This table covers 10 crystals that contain tantalum. Its columns hold the density and mean nearest-neighbour distance, which we obtain from PBEsol calculations in GPAW 26.7.0. The formula gives the mean atomic mass directly, independent of the calculations.

```json
[
  {"crystal": "Ta6SnSb (Pm-3)", "density (g/cm³)": 15.199, "mean atomic mass (u)": 166, "mean nearest-neighbour distance (Å)": 2.695},
  {"crystal": "TaNbIr4Mo2Si4 (Pm)", "density (g/cm³)": 13.015, "mean atomic mass (u)": 112, "mean nearest-neighbour distance (Å)": 2.441},
  {"crystal": "TaAl (CsCl type)", "density (g/cm³)": 10.546, "mean atomic mass (u)": 104, "mean nearest-neighbour distance (Å)": 2.770},
  {"crystal": "TiTa7Al2C6 (P3m1)", "density (g/cm³)": 11.915, "mean atomic mass (u)": 90, "mean nearest-neighbour distance (Å)": 2.256},
  {"crystal": "TiTa5C6 (P-3m1)", "density (g/cm³)": 13.107, "mean atomic mass (u)": 85, "mean nearest-neighbour distance (Å)": 2.208},
  {"crystal": "Ta2NbMoP4 (Pmm2)", "density (g/cm³)": 9.226, "mean atomic mass (u)": 84, "mean nearest-neighbour distance (Å)": 2.485},
  {"crystal": "Ta2NbCo12W (I4/mmm)", "density (g/cm³)": 12.133, "mean atomic mass (u)": 84, "mean nearest-neighbour distance (Å)": 2.517},
  {"crystal": "TaNbFe6 (P4/mmm)", "density (g/cm³)": 10.509, "mean atomic mass (u)": 76, "mean nearest-neighbour distance (Å)": 2.569},
  {"crystal": "MgTa2O6 (P4_2/mnm)", "density (g/cm³)": 7.780, "mean atomic mass (u)": 54, "mean nearest-neighbour distance (Å)": 1.992},
  {"crystal": "NaLiTa2O6 (P4/mmm)", "density (g/cm³)": 6.608, "mean atomic mass (u)": 49, "mean nearest-neighbour distance (Å)": 2.132}
]
```

The density ranges from 6.608 g/cm³ for NaLiTa2O6 to 15.199 g/cm³ for Ta6SnSb. Where the density is higher, the mean atomic mass tends to be higher too. TiTa5C6 and TaAl break the tendency. The density is higher for TiTa5C6 (13.107 g/cm³, against 10.546 g/cm³), while the mean atomic mass is lower for TiTa5C6 (85 u, against 104 u). TaAl has heavier atoms, yet it is the less dense of the two. The reason is that its atoms take up more room, 16.4 Å³ against 10.8 Å³ for TiTa5C6. Density is the mean atomic mass divided by the volume per atom, so the extra volume outweighs the extra mass.